### Sulfur-doped crystals that contain nitrogen: gap between filled and empty levels, substitution energy and maximum atomic spin moment from calculation

Quantum ESPRESSO 7.5 calculations at the PBEsol level supplied the gap between filled and empty levels, substitution energy and maximum atomic spin moment of the 6 sulfur-doped crystals that contain nitrogen collected here.

```
crystal,crystal structure,defect,gap between filled and empty levels (eV),substitution energy (eV),max. spin moment of an atom (μB)
Si2N2O,Cmc2_1,"S-doped, cell of 30 atoms",0.872,4.9,0.11
Mg3VN3,Cmcm,"S-doped, cell of 28 atoms",0.000,1.1,0.44
Si3N4,P6_3/m,"S-doped, cell of 42 atoms",0.089,5.6,0.03
TiSi5N8,Pm,"S-doped, cell of 28 atoms",0.000,3.3,0.37
Mg2SiGeN4,P2_1,"S-doped, cell of 32 atoms",0.000,3.1,0.09
BeSiN2,Pna2_1,"S-doped, cell of 64 atoms",0.796,5.2,0.07
```

Crystals with a larger gap between filled and empty levels tend to have a higher substitution energy as well. The rule does not hold for every pair. S-doped Si2N2O has a larger gap between filled and empty levels than S-doped Si3N4 (0.872 eV against 0.089 eV), yet a lower substitution energy (4.9 eV against 5.6 eV). The energies given are those of neutral defects, where atoms are exchanged with the pure elements.